Calculated defect formation energy and maximum gap near the Fermi level for point defects in crystals that contain titanium

For 14 point defects in crystals that contain titanium we calculated the defect formation energy and maximum gap near the Fermi level with PBE+D3(BJ), using GPAW 26.7.0, and the results are collected in the following table.

| crystal | crystal structure | defect | defect formation energy (eV) | max. gap near the Fermi level (eV) |
|---|---|---|---|---|
| TiBrN | Pmmn | Br vacancy, cell of 23 atoms | 2.5 | 0.616 |
| TiSnS4 | P-3m1 | S-on-Sn antisite, −1.2% biaxial strain in the (0001) plane, cell of 24 atoms | 2.3 | 0.247 |
| TiSnSe2S2 | P3m1 | Ti vacancy, cell of 23 atoms | 5.2 | 0.589 |
| HfTiSn2S8 | P3m1 | S-on-Sn antisite (site 2 of 2), cell of 36 atoms | 2.6 | 0.449 |
| Hf2TiS6 | C2/m | S vacancy (next to 2 Hf and 1 Ti), cell of 26 atoms | 3.3 | 0.885 |
| TiSnSeS3 | P3m1 | O interstitial, cell of 25 atoms | -1.2 | 0.250 |
| Hf4TiS10 | C2/m | S vacancy (site 2 of 5), cell of 29 atoms | 3.7 | 0.655 |
| Hf2TiSe3S3 | P3m1 | Ti vacancy, cell of 35 atoms | 5.3 | 0.255 |
| Ti2BrN2Cl | R3m | Ti vacancy (site 2 of 2), cell of 23 atoms | 10.4 | 0.951 |
| TiSnSe4 | P3m1 | Se-on-Ti antisite, cell of 24 atoms | 3.6 | 0.346 |
| ZrTiS4 | P-3m1 | S interstitial, +1% biaxial strain in the (0001) plane, cell of 25 atoms | 0.9 | 0.521 |
| ZrHfTi2S8 | P3m1 | Ti vacancy (site 2 of 2), cell of 35 atoms | 5.6 | 0.333 |
| TiAsCl | P3m1 | Li interstitial, +1% biaxial strain in the (0001) plane, cell of 28 atoms | -1.3 | 0.530 |
| TiPBr | P3m1 | Ti vacancy, cell of 26 atoms | 3.8 | 0.281 |

Knowing the maximum gap near the Fermi level of a crystal here tells us little about its defect formation energy. Of the crystals in the table, the Ti vacancy in Ti2BrN2Cl has the largest maximum gap near the Fermi level, at 0.951 eV, and the S-on-Sn antisite in TiSnS4 has the smallest maximum gap near the Fermi level, at 0.247 eV. Each defect is neutral, and its energy is computed for atoms exchanged with the pure elements.